**Computed Young's modulus, mean nearest-neighbour distance, elastic constant C11 and Debye temperature across crystals that contain caesium**

The table below lists Young's modulus, mean nearest-neighbour distance, elastic constant C11 and Debye temperature for 14 crystals that contain caesium, all calculated at the SevenNet-0 level with SevenNet 0.13.0. These calculations leave open whether all the crystals can be made, and some are known only on paper.

\begin{tabular}{lrrrrr}
\hline
crystal & structure & Young's modulus (GPa) & mean nearest-neighbour distance (Å) & C11 (GPa) & elastic Debye temperature (K) \\
\hline
CsTlI3 & cubic perovskite & 7 & 3.397 & 17.5 & 68 \\
Cs2LiLaI6 & Fm-3m & 14 & 3.276 & 19.9 & 103 \\
CsTlBr3 & cubic perovskite & 19 & 3.181 & 34.4 & 119 \\
CsInPb2F6 & R3 & 16 & 2.496 & 34.0 & 120 \\
CsCdI3 & cubic perovskite & 22 & 3.271 & 34.7 & 126 \\
CsCdBr3 & cubic perovskite & 28 & 3.041 & 44.0 & 154 \\
Cs2LiLaF6 & Fm-3m & 25 & 2.434 & 36.3 & 178 \\
CsCdCl3 & cubic perovskite & 32 & 2.892 & 51.3 & 190 \\
Cs2Sc2SO3 & R-3m & 27 & 2.472 & 72.8 & 190 \\
Cs2ScInF6 & Fm-3m & 31 & 2.369 & 66.0 & 200 \\
CsKHfH6O6 & R3 & 23 & 1.315 & 40.3 & 208 \\
CsRb3H2Br2 & I4/mmm & 35 & 3.377 & 39.3 & 217 \\
CsNbSe3 & cubic perovskite & 59 & 2.822 & 98.0 & 221 \\
CsCdF3 & cubic perovskite & 61 & 2.473 & 92.6 & 262 \\
\hline
\end{tabular}

For elastic constant C11, the range runs from 17.5 GPa for CsTlI3 up to 98.0 GPa for CsNbSe3. Looking across the table, Young's modulus and elastic constant C11 tend to rise together, although the trend is not strict.

Against this trend, CsRb3H2Br2 has a higher Young's modulus than Cs2Sc2SO3 (35 GPa and 27 GPa), but its elastic constant C11 of 39.3 GPa is lower than the 72.8 GPa of Cs2Sc2SO3. With one element moving down its group, the elastic constant C11 falls throughout: CsCdF3 92.6 GPa, CsCdCl3 51.3 GPa, CsCdBr3 44.0 GPa, CsCdI3 34.7 GPa.